Calculated surface energy and band gap of films with (11-20) faces that contain boron

The following table gives calculated values for 7 films with (11-20) faces that contain boron. The surface energy and band gap were computed with r2SCAN, and all runs were performed with VASP.

```json
[
  {"crystal": "ZrB2(11-20)", "crystal structure": "P6/mmm", "film": "7.9 Å", "surface energy (J/m²)": 3.53, "band gap (eV)": 0.000},
  {"crystal": "MoB2(11-20)", "crystal structure": "P6/mmm", "film": "6.0 Å", "surface energy (J/m²)": 2.17, "band gap (eV)": 0.000},
  {"crystal": "ScBC(11-20)", "crystal structure": "P6_3/mmc", "film": "7.3 Å", "surface energy (J/m²)": 2.21, "band gap (eV)": 0.000},
  {"crystal": "AlB2(11-20)", "crystal structure": "P6/mmm", "film": "9.0 Å", "surface energy (J/m²)": 2.17, "band gap (eV)": 0.000},
  {"crystal": "AlBSbN(11-20)", "crystal structure": "P3m1", "film": "5.1 Å", "surface energy (J/m²)": 0.45, "band gap (eV)": 0.291},
  {"crystal": "B2PN(11-20)", "crystal structure": "R3m", "film": "8.6 Å", "surface energy (J/m²)": 0.46, "band gap (eV)": 0.586},
  {"crystal": "InBSb2(11-20)", "crystal structure": "P3m1", "film": "4.0 Å", "surface energy (J/m²)": 0.20, "band gap (eV)": 0.903}
]
```

On the whole, surface energy and band gap move in opposite directions across the table, although individual crystals depart from this. The comparison of B2PN(11-20) with AlBSbN(11-20) runs against this tendency. Although the surface energy of B2PN(11-20) is higher, at 0.46 J/m² compared with 0.45 J/m², its band gap of 0.586 eV is larger than the 0.291 eV of AlBSbN(11-20).